### Point defects in crystals that contain tungsten: calculated density of states near the Fermi level and defect formation energy

The following table contains calculated values of the density of states near the Fermi level and defect formation energy for 12 point defects in crystals that contain tungsten. The calculations were performed in Quantum ESPRESSO with PBE.

| crystal | crystal structure | defect | DOS within 0.4 eV of the Fermi level (states/eV per atom) | defect formation energy (eV) |
|---|---|---|---|---|
| W2B | I4/mcm | O interstitial, −2% biaxial strain in the (001) plane, cell of 25 atoms | 0.51 | 1.78 |
| TaWSi2C4 | P3m1 | Ta vacancy, cell of 31 atoms | 0.30 | 3.56 |
| TaNb2WC2 | P3m1 | C vacancy (next to 3 Nb and 3 W), cell of 23 atoms | 0.57 | 2.59 |
| TiWN | P3m1 | Ti vacancy, cell of 26 atoms | 0.48 | 3.19 |
| W2Mo | P-3m1 | Mo-on-W antisite, cell of 27 atoms | 0.54 | -0.02 |
| IrWO6 | P4/mmm | W vacancy, cell of 31 atoms | 0.50 | 14.07 |
| Al5CuWMo | P4/mmm | Al-on-W antisite, cell of 32 atoms | 0.33 | 1.47 |
| Nb2WCN2 | P3m1 | Nb vacancy (next to 6 N), cell of 23 atoms | 0.32 | 3.60 |
| TaWN2 | Imm2 | N vacancy, cell of 31 atoms | 0.31 | 1.54 |
| VWMo2Si8 | I-4m2 | Si vacancy (next to 3 Mo, 5 Si and 2 W), cell of 23 atoms | 0.43 | 2.88 |
| WMoN2 | P3m1 | N vacancy (site 4 of 4), −2% biaxial strain in the (0001) plane, cell of 31 atoms | 0.38 | 0.92 |
| TaWMo5P7 | P3m1 | Mo vacancy (site 4 of 5), cell of 41 atoms | 0.41 | 2.28 |

Of the crystals in the table, the C vacancy in TaNb2WC2 has the highest density of states near the Fermi level, at 0.57 states/eV per atom, and the Ta vacancy in TaWSi2C4 has the lowest, at 0.30 states/eV per atom. Comparing density of states near the Fermi level with defect formation energy across the table does not reveal a consistent trend. The energies listed are for neutral defects, where atoms are exchanged with the pure elements.